We consider 15 crystals with the rock-salt structure. Their Debye temperature and elastic constant C12 were calculated with SIESTA 5.4.2 at the LDA level and are listed below.

```
crystal  elastic Debye temperature (K)  C12 (GPa)
NbC                                795        126
HgSe                               196         57
MgO                                959         82
TiC                                964        129
MgTe                               295         23
SnBi                               175         17
SnSb                               227         20
HfC                                560        113
CdSe                               268         43
MgSe                               403         33
ZrGe                               349         38
TaN                                438        152
PbO                                263         63
GaN                                762        176
MgS                                583         37
```

On the whole, the crystals with the higher elastic constant C12 are also those with the higher Debye temperature. Compare HgSe with MgTe. The elastic constant C12 is higher for HgSe (57 GPa, against 23 GPa), while the Debye temperature of HgSe is lower (196 K, against 295 K). Consider the series MgO 959 K, MgS 583 K, MgSe 403 K, MgTe 295 K. Only one element differs from step to step, each time the next one down its group, and the Debye temperature becomes smaller at each step. A mean Debye temperature of 773 K is found for the 3 crystals that contain carbon, compared with 410 K for the rest.